Below you will find 8 crystals of space group Cmmm. Their volume per atom and density were calculated with MACE-MPA-0, and MACE was the program used. Unlike the other columns, the mean atomic mass comes from the formula alone, not from the calculations.

```
crystal     volume per atom (Å³)  mean atomic mass (u)  density (g/cm³)
Al2Co                       12.9                    38              4.9
Fe3Co                       11.7                    57              8.0
BaSr2Zr3O9                  15.0                    49              5.4
Mn2Ni2N                     11.0                    48              7.3
RuW                         15.1                   142             15.7
CoW5                        15.2                   163             17.8
VSnO4                       11.4                    39              5.7
TiTa3                       17.9                   148             13.7
```

As a general pattern, the density tends to be higher where the mean atomic mass is higher. Some crystals may not follow it. Exceptions do occur, such as BaSr2Zr3O9 compared with Mn2Ni2N. With 49 u against 48 u, BaSr2Zr3O9 has the higher mean atomic mass, but its density (5.4 g/cm³) is lower than that of Mn2Ni2N (7.3 g/cm³).

The atoms of BaSr2Zr3O9 are heavier, yet BaSr2Zr3O9 is the less dense of the two. The reason is that they take up more room: 15.0 Å³ per atom against 11.0 Å³ for Mn2Ni2N. Density is mean atomic mass divided by volume per atom, so the extra volume more than makes up for the extra mass. The highest density belongs to CoW5, at 17.8 g/cm³. At the other end sits Al2Co, whose density of 4.9 g/cm³ is the lowest in the table.